The table gives elastic constant C33, maximum zone-centre phonon frequency without LO shift and shear modulus for 11 crystals that contain vanadium, calculated with SevenNet-l3i5 in SevenNet 0.13.0.

```
crystal           C33 (GPa)  max. phonon at Γ, no LO shift (cm⁻¹)  shear modulus (GPa)
VW4N5 (I4/m)            466                                 541.6                   49
Li2VSe2 (P-4m2)          47                                 371.0                   13
HfV2C3 (P-3m1)          436                                 683.0                  160
VMnN2 (R-3m)            389                                 586.0                   91
V2SnC (P6_3/mmc)        205                                 553.5                   47
Hf2V2SiGe (P4mm)        264                                 341.7                   42
Hf2VC3 (P-3m1)          438                                 642.4                  167
VMoC (R3m)              272                                 611.9                   63
Ta5VN6 (P-62m)          594                                 661.3                  118
BaNaVF6 (P312)           56                                 503.2                   17
TaV2C3 (P-6m2)          584                                 697.9                   58
```

Of all entries, Hf2VC3 has the highest shear modulus (167 GPa) and Li2VSe2 the lowest (13 GPa). Maximum zone-centre phonon frequency without LO shift and shear modulus tend to rise together in this table.

TaV2C3 and Hf2VC3 go against this tendency. The maximum zone-centre phonon frequency without LO shift of TaV2C3 is 697.9 cm⁻¹ and that of Hf2VC3 is 642.4 cm⁻¹, but the shear modulus of TaV2C3, 58 GPa, is lower than that of Hf2VC3, 167 GPa. Split by whether they contain hafnium, the crystals give mean shear moduli of 123 GPa for the 3 that do and 57 GPa for the others.